Density of states near the Fermi level, distance to the site's neighbours and change in volume per atom, point defects in crystals that contain hydrogen

The table lists density of states near the Fermi level, distance to the site's neighbours and change in volume per atom for 11 point defects in crystals that contain hydrogen, calculated with PBEsol in GPAW 26.7.0.

```
crystal,crystal structure,defect,DOS within 0.4 eV of the Fermi level (states/eV per atom),mean distance to neighbours (Å),change in volume (%)
BaGa2H2,P-3m1,"Al-doped, cell of 30 atoms",0.07,1.71,0.38
MgNiH2,P4/mmm,"25% Zn, +1% biaxial strain in the (001) plane",0.18,1.88,5.70
V2H,I4_1/amd,12.5% Ni,0.70,1.82,-2.24
Hf2HC,R-3m,"N-doped, cell of 28 atoms",0.45,2.23,-0.77
LuH2,I4/mmm,"Y-doped, −2% biaxial strain in the (001) plane, cell of 24 atoms",0.19,2.18,0.89
HfH2,I4/mmm,"W-doped, cell of 48 atoms",0.25,1.93,-1.07
ScTiH4,R-3m,"Nb-doped, cell of 24 atoms",0.33,1.95,1.00
MoH,P4_2/mmc,12.5% F,0.47,2.06,6.37
NaZnH3,cubic perovskite,"Cd-doped, cell of 40 atoms",0.11,2.60,0.75
TiH2,fluorite,"F-doped, cell of 24 atoms",0.53,2.01,4.21
TaVH,Cm,12.5% Nb,0.62,2.05,-0.11
```

Change in volume per atom spans from -2.24 % for V2H with 12.5% Ni to 6.37 % for MoH with 12.5% F. Between change in volume per atom and density of states near the Fermi level the table shows no evident link.